The following table reports calculated minimum direct gap and ionisation energy for 15 films with (11-20) faces. The calculations were made with LDA, and SIESTA 5.4.2 was used throughout. The crystal structures had previously been relaxed with PBEsol, and these calculations were made on the relaxed structures.

| crystal | crystal structure | film | minimum direct gap (eV) | ionisation energy (eV) |
|---|---|---|---|---|
| Sc2AlInN4(11-20) | R-3m | 6.3 Å | 0.70 | 4.272 |
| Al2O3(11-20) | R-3 | 9.6 Å | 3.55 | 7.687 |
| YInTeSe(11-20) | R3m | 4.2 Å | 1.67 | 5.130 |
| Si3Ge2Sn(11-20) | P3m1 | 8.0 Å, H-capped | 1.12 | 4.636 |
| InGaZnO4(11-20) | R3m | 8.3 Å | 1.57 | 6.371 |
| InF3(11-20) | R-3c | 8.1 Å | 2.78 | 9.705 |
| MgTe(11-20) | wurtzite | 6.8 Å | 2.80 | 5.922 |
| YCuTe2(11-20) | P3m1 | 4.3 Å | 1.52 | 5.096 |
| AlGaHgO4(11-20) | R3m | 6.3 Å | 1.66 | 6.659 |
| GaIn2AsP2(11-20) | P3m1 | 6.2 Å | 0.67 | 5.301 |
| LiTaO3(11-20) | R3c | 10.3 Å | 3.31 | 7.101 |
| AlGa2In2P5(11-20) | R3m | 6.0 Å | 0.58 | 5.436 |
| PtTeS(11-20) | P3m1 | 3.8 Å | 0.99 | 4.820 |
| AlGaAsN(11-20) | P3m1 | 10.6 Å | 0.37 | 4.582 |
| GaInSbN(11-20) | P3m1 | 3.9 Å | 1.38 | 5.020 |

As a rule, the ionisation energy and the minimum direct gap rise together in this table, although individual crystals may depart from this. The tendency does not hold for AlGa2In2P5(11-20) and Si3Ge2Sn(11-20). With an ionisation energy of 5.436 eV, AlGa2In2P5(11-20) lies above Si3Ge2Sn(11-20) at 4.636 eV, yet the minimum direct gap of AlGa2In2P5(11-20) is smaller, with 0.58 eV against 1.12 eV.

The values of minimum direct gap lie between 0.37 eV, found for AlGaAsN(11-20), and 3.55 eV, found for Al2O3(11-20). The 4 crystals that contain oxygen have a mean minimum direct gap of 2.52 eV, while the remaining crystals have a mean of 1.33 eV.